Listed below are the electron affinity, band gap and surface energy of 9 films that contain silver, as calculated in VASP with PBEsol.

| crystal | crystal structure | film | electron affinity (eV) | band gap (eV) | surface energy (J/m²) |
|---|---|---|---|---|---|
| ScAgS2(11-20) | R3m | 5.5 Å | 4.09 | 1.5 | 0.643 |
| Ag2O(111) | Pn-3m | 5.4 Å | 4.67 | 0.7 | 0.620 |
| AlInAg2Se4(100) | I-4 | 12.0 Å | 5.29 | 0.5 | 0.589 |
| InAgGe2O6(11-20) | R-3 | 7.8 Å | 5.44 | 1.0 | 0.546 |
| CdAg2SiTe4(100) | I-42m | 12.5 Å | 4.63 | 0.8 | 0.453 |
| Ag2S(100) | Cmcm | 4.6 Å | 3.53 | 2.1 | 0.323 |
| Ag3AsS4(100) | Pmn2_1 | 11.6 Å | 4.70 | 0.9 | 0.316 |
| CuAgBr2(11-20) | R3m | 4.1 Å | 3.62 | 1.4 | 0.104 |
| CuAgI2(11-20) | P3m1 | 10.8 Å | 3.63 | 1.4 | 0.079 |

The band gap ranges from 0.5 eV for AlInAg2Se4(100) to 2.1 eV for Ag2S(100). In most cases, a larger band gap is accompanied by a smaller electron affinity. Compared with Ag2O(111), InAgGe2O6(11-20) has the larger band gap (1.0 eV against 0.7 eV) and nevertheless the larger electron affinity (5.44 eV against 4.67 eV), contrary to the tendency. Separating the 3 crystals that contain sulfur from the remainder gives mean values of the band gap of 1.5 eV and 1.0 eV, respectively.